This table brings together 8 crystals that contain lutetium and reports their effective electron mass, formation energy and band gap, which we compute with PBE in CP2K 2026.2. Unlike the other columns, the mean atomic mass needs no calculation, since the formula fixes it.

```
crystal                    electron mass (mₑ)  formation energy (eV/atom)  band gap (eV)  mean atomic mass (u)
LaLuO3 (P2_1/m)                         1.230                       -3.37           3.86                    72
LaLuO3 (cubic perovskite)               0.507                       -3.08           1.39                    72
Lu2GaInO6 (P-3m1)                       0.235                       -2.32           1.19                    63
LuYO3 (R-3c)                            0.453                       -3.39           3.11                    62
LuTa2AlO8 (P2)                          2.713                       -3.07           3.57                    58
La2LuY3O9 (Cm)                          1.030                       -3.43           3.64                    58
LuNbO4 (P2_1)                           2.022                       -3.05           2.74                    55
LuNbO4 (Pmc2_1)                         2.972                       -3.00           2.83                    55
```

At the top of the range in band gap stands LaLuO3 (P2_1/m) with 3.86 eV. At the bottom stands Lu2GaInO6 with 1.19 eV. The band gap and the formation energy mostly move in opposite directions in this table. LuNbO4 (Pmc2_1) and LaLuO3 (cubic perovskite) run against this trend: LuNbO4 (Pmc2_1) has the larger band gap (2.83 eV against 1.39 eV), yet its formation energy is higher, -3.00 eV/atom against -3.08 eV/atom.